This brief covers 12 crystals of space group R3m. The minimum direct gaps in the table come from my PBE+D3 calculations in SIESTA 5.4.2. Before these calculations, all structures were relaxed with PBEsol. The mean atomic mass needs no calculation. It is fixed by the formula.

```json
[
  {"crystal": "Mg3Al2O6", "mean atomic mass (u)": 20.3, "minimum direct gap (eV)": 3.7},
  {"crystal": "Mg5SeS4", "mean atomic mass (u)": 32.9, "minimum direct gap (eV)": 2.8},
  {"crystal": "Zn5SeS4", "mean atomic mass (u)": 53.4, "minimum direct gap (eV)": 2.0},
  {"crystal": "Ga5AsP4", "mean atomic mass (u)": 54.7, "minimum direct gap (eV)": 1.4},
  {"crystal": "MgZn3HgS5", "mean atomic mass (u)": 58.1, "minimum direct gap (eV)": 1.2},
  {"crystal": "Mg2Cd2HgS5", "mean atomic mass (u)": 63.4, "minimum direct gap (eV)": 1.2},
  {"crystal": "SiPbC2", "mean atomic mass (u)": 64.8, "minimum direct gap (eV)": 1.2},
  {"crystal": "GaBSbAs", "mean atomic mass (u)": 69.3, "minimum direct gap (eV)": 1.0},
  {"crystal": "ZnCd3Se2S2", "mean atomic mass (u)": 78.1, "minimum direct gap (eV)": 0.8},
  {"crystal": "GaIn3P4", "mean atomic mass (u)": 67.3, "minimum direct gap (eV)": 0.7},
  {"crystal": "In4AsP3", "mean atomic mass (u)": 78.4, "minimum direct gap (eV)": 0.4},
  {"crystal": "Ga3In2N5", "mean atomic mass (u)": 50.9, "minimum direct gap (eV)": 0.3}
]
```

I see a tendency for a larger minimum direct gap to go with a lower mean atomic mass. It is not without exceptions. SiPbC2 and Ga3In2N5 do not fit the tendency. With 1.2 eV against 0.3 eV, SiPbC2 has the larger minimum direct gap, while its mean atomic mass of 64.8 u is higher than the 50.9 u of Ga3In2N5. For the 4 entries that contain magnesium, the mean minimum direct gap comes to 2.2 eV. For the others it is 1.0 eV.